# Volume per atom and band gap of crystals that contain selenium from calculation

The following table reports calculated volume per atom and band gap for 20 crystals that contain selenium, obtained with r2SCAN+rVV10 in VASP. The mean atomic mass is determined by the composition and is therefore not an outcome of the calculations.

```
crystal	mean atomic mass (u)	volume per atom (Å³)	band gap (eV)
PdReTe2Se2 (Pm)	118	22.8	0.00
ZnCuAgSiSe4 (I-4)	73	22.3	0.72
MoTeSe (P6_3mc)	101	23.0	0.80
Sb4SeS (P-3m1)	100	27.5	0.00
SnPbSe3 (R3m)	113	27.5	0.00
Pd4SnTe5Se5 (P3m1)	105	23.2	0.00
Na2Se3 (Cmc2_1)	57	24.0	0.81
HgSnSe2 (P-6m2)	119	34.9	0.00
WSeS (Pm)	98	19.5	1.02
Ge4Te3Se (Pmc2_1)	94	26.3	0.48
SeO2 (P2_12_12_1)	37	14.1	3.77
AlPSe3 (R-3)	59	22.4	0.00
CdSe (Cmcm)	96	24.8	0.28
HfPdSe4 (P2/m)	100	23.2	0.00
WMoSe4 (Pmma)	99	20.7	1.00
SiSeS (P3m1)	46	19.9	0.97
HfSe2 (P6_3/mmc)	112	25.3	0.22
Sc2Ge3Te4Se2 (R3m)	89	26.9	0.00
PtSeS (P6_3mc)	102	20.6	0.60
Sn2SeS (P4/mmm)	87	25.5	0.00
```

A larger volume per atom is, for most of the crystals, accompanied by a smaller band gap. For Ge4Te3Se and PdReTe2Se2 the trend is reversed: Ge4Te3Se has the larger volume per atom of the two (26.3 Å³ against 22.8 Å³), while its band gap is larger (0.48 eV against 0.00 eV).